Each row is one of 12 crystals that contain tin. The columns give elastic constant C12, shear modulus and elastic constant C44. Every value was calculated with rigid-ion Morse, using LAMMPS 22 Jul 2025.

| crystal | structure | C12 (GPa) | shear modulus (GPa) | C44 (GPa) |
|---|---|---|---|---|
| Sr2ZrSnO6 | P4mm | 78.6 | 97 | 79.06 |
| MnSnO3 | R32 | 100.3 | 71 | 76.08 |
| SrAl2SnO6 | P4/mmm | 206.4 | 73 | 109.38 |
| Ba3ZrSn2O9 | P-3m1 | 97.7 | 95 | 96.71 |
| GeSnO4 | P-42_1m | 189.2 | 139 | 140.28 |
| SnO2 | Fd-3m | 71.7 | 14 | 22.39 |
| Ba7CaSn8O24 | Pm-3m | 97.0 | 91 | 94.44 |
| Ca2TiSnO6 | Fm-3m | 104.1 | 96 | 95.57 |
| Mg2TiSnO6 | R3 | 121.5 | 74 | 54.84 |
| Ba3SnO5 | I4/mcm | 27.0 | 31 | 38.90 |
| Ba6SiSnO10 | I-42m | 31.4 | 32 | 40.97 |
| Sr3Ti2SnO9 | P-3m1 | 102.7 | 94 | 85.92 |

The trend is positive. A higher elastic constant C12 usually comes with a higher elastic constant C44. The trend fails for Mg2TiSnO6 and Ba3ZrSn2O9. By elastic constant C12, Mg2TiSnO6 is ahead: 121.5 GPa against 97.7 GPa. By elastic constant C44, the result is lower for Mg2TiSnO6: 54.84 GPa against 96.71 GPa.